Mean nearest-neighbour distance and formation energy for a set of crystals of four elements

For 12 crystals of four elements we computed the mean nearest-neighbour distance and formation energy at the PBE level in SIESTA. The results are given in the following table. The mean atomic mass needs no calculation of this kind, since the formula fixes it.

| crystal | mean nearest-neighbour distance (Å) | formation energy (eV/atom) | mean atomic mass (u) |
|---|---|---|---|
| Ba2ScNbS6 (Fm-3m) | 2.66 | -1.807 | 60.5 |
| Sr2HfTiO6 (P4/mcc) | 2.13 | -3.337 | 49.8 |
| TiNbV2Si8 (Pmm2) | 2.50 | -0.385 | 38.9 |
| Zn6SnTe6Se (Cm) | 2.70 | -0.312 | 96.8 |
| Ga3B2Sb2P3 (R3m) | 2.28 | 0.041 | 56.7 |
| Zn2Hg3Te4Se (Imm2) | 2.68 | -0.308 | 132.2 |
| Rb2Cd8As5P (Pm) | 2.80 | -0.254 | 92.2 |
| BaGaNi2Si (I4mm) | 2.54 | -0.426 | 70.5 |
| Li2Mg2CO (R3m) | 2.18 | -0.639 | 15.1 |
| Ca2InPO2 (I4/mmm) | 2.38 | -1.764 | 43.0 |
| CoNi2PtSi4 (Pm) | 2.32 | -0.537 | 60.5 |
| CsZr2InO6 (P4/mmm) | 2.23 | -2.503 | 52.6 |

The mean nearest-neighbour distance is largest for Rb2Cd8As5P (2.80 Å) and smallest for Sr2HfTiO6 (2.13 Å). The mean nearest-neighbour distance and the mean atomic mass mostly move together here. A crystal with a larger mean nearest-neighbour distance usually also has a higher mean atomic mass. One exception is TiNbV2Si8 compared with Ga3B2Sb2P3: TiNbV2Si8 has the larger mean nearest-neighbour distance of the two (2.50 Å against 2.28 Å), yet its mean atomic mass is lower (38.9 u against 56.7 u). Rb2Cd8As5P is another exception: its mean nearest-neighbour distance is larger than that of Zn2Hg3Te4Se (2.80 Å against 2.68 Å), yet its mean atomic mass is lower (92.2 u against 132.2 u). Ba2ScNbS6 and Zn2Hg3Te4Se have nearly the same mean nearest-neighbour distance (2.66 Å and 2.68 Å), but clearly different mean atomic masses: 60.5 u for Ba2ScNbS6 and 132.2 u for Zn2Hg3Te4Se.